**Results for crystals of space group C2/c that contain oxygen: maximum atomic spin moments**

For 13 crystals of space group C2/c that contain oxygen, the maximum atomic spin moments were calculated with r2SCAN, using VASP, and are collected in the following table. The crystal structures had been relaxed with PBE+U before these calculations were made. The mean atomic mass in the table was not calculated but follows from the formula of each crystal.

```
crystal	max. spin moment of an atom (μB)	mean atomic mass (u)
CaVGeO5	1.0	30.46
V2PO5	2.4	26.61
Cs2Rb2Cr2O5	2.6	56.43
SrCoSn2O6	2.7	48.00
Mn2CoSn3O9	4.5	44.60
TlCoAsO4	2.6	57.46
VAg2O3F	0.0	47.67
Ba3ScMnO6	3.7	55.26
MnNi2Sn3O9	4.4	44.83
CrPdO3	2.9	41.28
Ca3MgCrO6	2.0	26.59
VPbP2O8	1.0	37.34
Na2Mn3O4	4.4	30.53
```

No clear relation between the mean atomic mass and the maximum atomic spin moment can be seen in this table. A clear difference in maximum atomic spin moment (2.7 μB against 0.0 μB) is found between SrCoSn2O6 and VAg2O3F, even though their mean atomic masses (48.00 u and 47.67 u) are close.